Table of mean nearest-neighbour distance and minimum direct gap: crystals of two elements

The table lists 10 crystals of two elements with their mean nearest-neighbour distance and minimum direct gap, all calculated with r2SCAN in VASP 6.6.1.

| crystal | structure | mean nearest-neighbour distance (Å) | minimum direct gap (eV) |
|---|---|---|---|
| CaSe2 | I4/mmm | 2.6385 | 0.917 |
| BaSi2 | P4_332 | 2.7647 | 0.181 |
| BAs | wurtzite | 2.0671 | 2.433 |
| CaH2 | rutile | 2.2408 | 3.299 |
| YF3 | ReO3 type | 2.1751 | 8.402 |
| BaCl2 | Pnma | 3.1259 | 5.572 |
| CsF | CsCl type | 3.1457 | 6.723 |
| RbN3 | R-3m | 1.6387 | 4.745 |
| MgSe | wurtzite | 2.5704 | 3.338 |
| ZnS | wurtzite | 2.3326 | 2.795 |

Sorted by minimum direct gap, the crystals show no clear pattern in their mean nearest-neighbour distances. The minimum direct gap is largest for YF3 (8.402 eV) and smallest for BaSi2 (0.181 eV).